For 11 crystals of space group P4mm, the bulk modulus and elastic constant C11 were calculated with PET-OMat-S using UPET, and the results are given below.

```
crystal      bulk modulus (GPa)  C11 (GPa)
TiTaNb2N4                   289        473
HfTaNb2N4                   287        471
ZrTaNb2N4                   281        459
Ti2Ta2NiRu5                 217        321
NbWSi3Ge                    177        282
CoNi2WSi8                   165        243
CoNiRu2Si8                  155        186
ScMnCoMo                    138        281
MgFeCuMo                    121        216
Cd3CoAgPt3                  112        148
La2AlCo2As                   52        115
```

TiTaNb2N4 had the highest elastic constant C11 in the table (473 GPa), and La2AlCo2As had the lowest elastic constant C11 (115 GPa). A higher elastic constant C11 generally went together with a higher bulk modulus. ScMnCoMo and CoNi2WSi8 did not follow this tendency. ScMnCoMo had the higher elastic constant C11 of the two (281 GPa against 243 GPa), but its bulk modulus of 138 GPa was lower than the 165 GPa of CoNi2WSi8.